Here are 16 gold-doped crystals. The distance to the site's neighbours and change in volume per atom in each row come from PBEsol calculations run in VASP.

<table>
<tr><th>crystal</th><th>crystal structure</th><th>defect</th><th>mean distance to neighbours (Å)</th><th>change in volume (%)</th></tr>
<tr><td>AlPt</td><td>P2_13</td><td>Au-doped, cell of 64 atoms</td><td>2.6621</td><td>0.27</td></tr>
<tr><td>ZnCd3Te4</td><td>P-43m</td><td>Au-doped, cell of 32 atoms</td><td>2.7019</td><td>0.16</td></tr>
<tr><td>PtIr</td><td>R-3m</td><td>Au-doped, cell of 32 atoms</td><td>2.7643</td><td>0.37</td></tr>
<tr><td>Cu2HgSnS4</td><td>I-42m</td><td>Au-doped, cell of 32 atoms</td><td>2.4550</td><td>−1.08</td></tr>
<tr><td>LiNbO3</td><td>R3c</td><td>Au-doped, cell of 40 atoms</td><td>2.5210</td><td>2.77</td></tr>
<tr><td>HgCdSe2</td><td>P3m1</td><td>Au-doped, cell of 36 atoms</td><td>2.5577</td><td>−0.76</td></tr>
<tr><td>SrZn13</td><td>Fm-3c</td><td>Au-doped, cell of 28 atoms</td><td>2.6657</td><td>1.70</td></tr>
<tr><td>Nb3Ir</td><td>Pm-3n</td><td>Au-doped, cell of 32 atoms</td><td>2.8966</td><td>0.43</td></tr>
<tr><td>NiPtIr2Si4</td><td>Pm</td><td>Au-doped, cell of 32 atoms</td><td>2.6299</td><td>0.60</td></tr>
<tr><td>CdS</td><td>rock salt</td><td>Au-doped, cell of 32 atoms</td><td>2.6434</td><td>0.18</td></tr>
<tr><td>Al3NiPtRh</td><td>Amm2</td><td>Au-doped, cell of 24 atoms</td><td>2.6604</td><td>2.50</td></tr>
<tr><td>Y2MgC2</td><td>P-6m2</td><td>Au-doped, cell of 35 atoms</td><td>2.1028</td><td>−0.48</td></tr>
<tr><td>Cu</td><td>fcc</td><td>Au-doped, cell of 27 atoms</td><td>2.5847</td><td>2.13</td></tr>
<tr><td>SnO2</td><td>P4_2/mnm</td><td>Au-doped, cell of 24 atoms</td><td>2.0687</td><td>0.67</td></tr>
<tr><td>MgCd3Se2S2</td><td>P3m1</td><td>Au-doped, cell of 32 atoms</td><td>2.5470</td><td>−0.22</td></tr>
<tr><td>Mg2ZnS3</td><td>P-3m1</td><td>Au-doped, cell of 24 atoms</td><td>2.6074</td><td>1.89</td></tr>
</table>

Between the distance to the site's neighbours and the change in volume per atom there is no clear pattern here. Split the table: 4 crystals contain cadmium. Their mean change in volume per atom is −0.16 %, against 0.98 % for the rest. The change in volume per atom ranges from −1.08 % for Au-doped Cu2HgSnS4 up to 2.77 % for Au-doped LiNbO3.